Calculated volume per atom and density for crystals of space group P4/nmm

Below you will find 7 crystals of space group P4/nmm. Their volume per atom and density were calculated with MACE-MPA-0+D3(BJ), and MACE was the program used. Only the mean atomic mass is not calculated here. It is simply derived from the formula of each crystal.

| crystal | volume per atom (Å³) | density (g/cm³) | mean atomic mass (u) |
|---|---|---|---|
| PbO | 20.9 | 8.9 | 111.6 |
| LaBiS2O | 22.3 | 6.4 | 85.6 |
| As2Se2O | 18.6 | 5.8 | 64.8 |
| NbAsO5 | 13.5 | 4.4 | 35.4 |
| BaSnF4 | 17.7 | 5.2 | 55.3 |
| Sb2Se2O | 21.9 | 6.3 | 83.5 |
| SrTiN2 | 14.5 | 4.7 | 40.9 |

One trend stands out: when the volume per atom is larger, the density is in most cases higher too. Looking closely, LaBiS2O and PbO do not fit the pattern. The volume per atom is 22.3 Å³ for LaBiS2O and 20.9 Å³ for PbO, while the density is 6.4 g/cm³ for LaBiS2O and 8.9 g/cm³ for PbO, so the density of LaBiS2O is lower. Since density is the mean atomic mass divided by the volume per atom, we only need these two numbers. With u and Å³ as units, a factor of 1.6605 turns the ratio into g/cm³. Among these crystals, LaBiS2O has the largest volume per atom (22.3 Å³). The smallest value, 13.5 Å³, is found for NbAsO5.